The table below lists the lattice parameter c and mean nearest-neighbour distance of 9 crystals of space group I-42d, as calculated with Stillinger-Weber in LAMMPS. Unlike the other columns, the mean atomic mass derives from the chemical formula alone.

```
crystal  c (Å)  mean nearest-neighbour distance (Å)  mean atomic mass (u)
Zn2SeS   11.08                                2.387                    60
CdZnS2   11.37                                2.401                    60
ZnCdSe2  11.75                                2.505                    84
Cd2SeS   11.87                                2.556                    84
Zn2TeSe  11.73                                2.516                    84
Cd2TeS   12.17                                2.613                    96
Cd2TeSe  12.47                                2.677                   108
ZnCdTe2  12.59                                2.690                   108
HgZnTe2  12.53                                2.687                   130
```

The lattice parameter c ranges from 11.08 Å for Zn2SeS to 12.59 Å for ZnCdTe2. The data indicate that lattice parameter c and mean nearest-neighbour distance tend to increase together. A larger lattice parameter c is mostly accompanied by a larger mean nearest-neighbour distance. The tendency is not followed by ZnCdSe2 and Zn2TeSe. Here ZnCdSe2 has the larger lattice parameter c, 11.75 Å compared with 11.73 Å, while its mean nearest-neighbour distance of 2.505 Å is smaller than the value of 2.516 Å for Zn2TeSe.